**Computed density, elastic constant C12, volume per atom and elastic constant C33 of selected crystals of space group I-42m**

Each row of the table is one of 10 crystals of space group I-42m. The columns give the density, elastic constant C12, volume per atom and elastic constant C33. All entries were obtained with PET-OMAD-S in UPET.

| crystal | density (g/cm³) | C12 (GPa) | volume per atom (Å³) | C33 (GPa) |
|---|---|---|---|---|
| Na2BeSnSe4 | 3.90 | 40.40 | 26.037 | 70.1 |
| In4SbP3 | 5.10 | 45.94 | 27.404 | 81.5 |
| Ga4SbAs3 | 5.39 | 42.38 | 24.064 | 93.0 |
| In4SbAs2P | 5.47 | 43.12 | 28.919 | 72.4 |
| CaLi2PbO4 | 5.49 | 49.69 | 12.289 | 75.9 |
| K2HgSnTe4 | 5.72 | 15.21 | 32.942 | 44.1 |
| Cu3SbTe4 | 6.24 | 47.58 | 27.358 | 68.7 |
| TlCd2AgSe4 | 6.27 | 43.17 | 28.258 | 60.6 |
| Cu2HgSiSe4 | 6.33 | 59.80 | 22.014 | 77.6 |
| Ga4SiSn3 | 6.50 | 47.16 | 21.161 | 98.4 |

The elastic constant C33 ranges from 44.1 GPa for K2HgSnTe4 to 98.4 GPa for Ga4SiSn3. The table shows a tendency. A larger volume per atom usually comes with a lower elastic constant C33. Ga4SbAs3 does not fit this pattern when set beside CaLi2PbO4. Its volume per atom is larger, 24.064 Å³ against 12.289 Å³. Its elastic constant C33 is higher, 93.0 GPa against 75.9 GPa.